Calculations with PBEsol in VASP were carried out for 6 films with (001) faces. The resulting maximum atomic spin moment, work function and density of states near the Fermi level are summarized in the table. The crystal structures had previously been relaxed with PBE.

```
crystal          crystal structure                     film  max. spin moment of an atom (μB)  work function (eV)  DOS within 0.2 eV of the Fermi level (states/eV per atom)
MnNi2Ge2(001)                 Cmcm                    9.9 Å                               3.2                 4.8                                                        0.6
Fe(001)                        bcc                    8.5 Å                               3.0                 4.0                                                        1.2
Fe2CuAuSb2(001)                  –   8 Å, Sb at the surface                               2.8                 4.2                                                        1.2
VO2(001)                    rutile                    5.7 Å                               1.1                 4.9                                                        0.5
Cr5Co2(001)                      –  10 Å, Co at the surface                               1.0                 4.5                                                        1.0
CoTe2(001)                    Pnnm                    9.8 Å                               0.0                 4.8                                                        0.6
```

The work function is largest for VO2(001) (4.9 eV) and smallest for Fe(001) (4.0 eV). An inverse relation between density of states near the Fermi level and work function is seen: the crystals with a higher density of states near the Fermi level mostly show a smaller work function.